The rows hold 10 crystals that contain cobalt. Their degrees of spin polarisation near the Fermi level are calculated values, obtained with PBE in VASP 6.6.1. Mean atomic masses follow from the formulas. They are not results of the calculations.

```
crystal            mean atomic mass (u)  degree of spin polarisation (%)
Co3Ni4Ag (P2/m)                    64.9                               76
CoAgPdPt (Pmmm)                   117.1                               70
AlCo3 (Immm)                       50.9                               60
Co3Ag3Sn2 (R3m)                    92.2                               52
Co2B (I4/mcm)                      42.9                               50
FeCoB (Ima2)                       41.9                               23
BaCoCuAs2 (I-4m2)                  81.9                               22
Co3Ru (C2/m)                       69.5                               19
CoRu3 (P-6m2)                      90.5                               15
Co3Ir (P6_3/mmc)                   92.3                                4
```

The degree of spin polarisation near the Fermi level ranges from 4 % for Co3Ir to 76 % for Co3Ni4Ag. Across these rows, degree of spin polarisation near the Fermi level and mean atomic mass vary without a clear pattern. The 3 crystals that contain silver have a mean degree of spin polarisation near the Fermi level of 66 %. The others average 28 %.